### Calculated elastic constant C33, elastic constant C11 and maximum zone-centre phonon frequency without LO shift across crystals that contain barium

Calculations with PBE in VASP 6.6.1 supplied the elastic constant C33, elastic constant C11 and maximum zone-centre phonon frequency without LO shift shown here for 12 crystals that contain barium. Values of mean atomic mass follow from the formula alone.

| crystal | C33 (GPa) | C11 (GPa) | max. phonon at Γ, no LO shift (cm⁻¹) | mean atomic mass (u) |
|---|---|---|---|---|
| BaSrHf2O6 (P4/mmm) | 325.0 | 325 | 750 | 67.79 |
| Ba2Sn3PbO9 (P4/mmm) | 254.5 | 251 | 693 | 65.47 |
| Ba2SnPbO6 (P4/mmm) | 210.9 | 216 | 588 | 69.66 |
| BaLi4N2 (I4_1/amd) | 119.3 | 115 | 670 | 27.59 |
| BaZn2TeC (P3m1) | 109.5 | 63 | 500 | 81.54 |
| BaLiGaF6 (P312) | 81.7 | 77 | 503 | 36.44 |
| Ba2ZnHgO4 (P4/mmm) | 80.9 | 102 | 586 | 75.58 |
| Ba3Se2S (P-6m2) | 74.2 | 59 | 231 | 100.33 |
| BaNaGaF6 (P312) | 63.9 | 74 | 496 | 38.23 |
| BaCd2AsP (P4mm) | 61.7 | 79 | 267 | 93.61 |
| BaGaAgF6 (P312) | 53.2 | 76 | 489 | 47.66 |
| BaCa2AsP (P4mm) | 39.3 | 54 | 308 | 64.68 |

Across the table, elastic constant C11 mostly increases along with maximum zone-centre phonon frequency without LO shift, so a higher maximum zone-centre phonon frequency without LO shift tends to mean a higher elastic constant C11. BaZn2TeC and BaCd2AsP run against this tendency: BaZn2TeC has the higher maximum zone-centre phonon frequency without LO shift of the two (500 cm⁻¹ against 267 cm⁻¹), yet its elastic constant C11 is lower (63 GPa against 79 GPa). Among all entries, BaSrHf2O6 shows the highest elastic constant C11 (325 GPa) and BaCa2AsP the lowest (54 GPa). Of the entries, 4 contain oxygen. Their mean elastic constant C11 is 224 GPa, against 75 GPa for the remainder.